## Calculated values of surface energy and maximum atomic spin moment for films with (100) faces

The following table holds the surface energy and maximum atomic spin moment of 14 films with (100) faces. Each value was obtained from a PBEsol calculation in VASP.

| crystal | crystal structure | film | surface energy (J/m²) | max. spin moment of an atom (μB) |
|---|---|---|---|---|
| Co6Ir(100) | C2/m | 12.4 Å | 2.6 | 1.75 |
| TiVO4(100) | Pmn2_1 | 3.7 Å | 0.4 | 0.74 |
| MnGaFeBi(100) | Pmn2_1 | 6.2 Å | 1.2 | 3.25 |
| CeAuSb2(100) | P4/nmm | 6.6 Å | 1.0 | 0.64 |
| Sr2FeClO3(100) | P4/nmm | 9.7 Å | 0.8 | 3.75 |
| CaMnZn2(100) | P4/nmm | 4.0 Å | 0.8 | 3.23 |
| CoF2(100) | rutile | 4.6 Å | 0.6 | 2.65 |
| Ni5Pd(100) | C2/m | 15.1 Å | 2.4 | 0.78 |
| MnFe5(100) | C2/m | 10.2 Å | 3.1 | 2.51 |
| CsCuBrCl2(100) | Cmcm | 14.5 Å | 0.2 | 0.51 |
| CoSbS(100) | Pmn2_1 | 5.4 Å | 1.3 | 0.53 |
| ThCo2Sn2(100) | P4/nmm | 8.8 Å | 1.2 | 0.00 |
| ThCo2Si2(100) | I4/mmm | 8.0 Å | 2.0 | 0.00 |
| MnAlGe(100) | P4/nmm | 3.9 Å | 1.6 | 2.88 |

A mean maximum atomic spin moment of 3.17 μB holds for the 3 crystals that contain iron. The rest have a mean of 1.25 μB. The surface energy does not follow the maximum atomic spin moment in any evident way.